Elemental crystals, computed volume per atom, elastic constant C44 and elastic constant C12

9 elemental crystals are listed below with their volume per atom, elastic constant C44 and elastic constant C12. All values were calculated with optB88-vdW in VASP.

| crystal | structure | volume per atom (Å³) | C44 (GPa) | C12 (GPa) |
|---|---|---|---|---|
| Ti | hcp | 17.021 | 38.9 | 89 |
| Si | diamond | 20.442 | 76.1 | 56 |
| Te | P3_121 | 34.701 | 33.8 | 11 |
| Ge | P6_3/mmc | 24.348 | 34.2 | 32 |
| Mn | bcc | 10.782 | 126.5 | 235 |
| Au | bcc | 18.084 | 51.8 | 142 |
| Cu | fcc | 11.918 | 72.6 | 123 |
| Mo | bcc | 15.835 | 95.5 | 163 |
| Ni | fcc | 10.805 | 121.4 | 162 |

A larger volume per atom mostly goes with a lower elastic constant C12 in this table. Au has a larger volume per atom than Ti (18.084 Å³ against 17.021 Å³). Its elastic constant C12 is nevertheless higher: 142 GPa against 89 GPa. Of all entries, Mn shows the highest elastic constant C12 (235 GPa) and Te the lowest elastic constant C12 (11 GPa).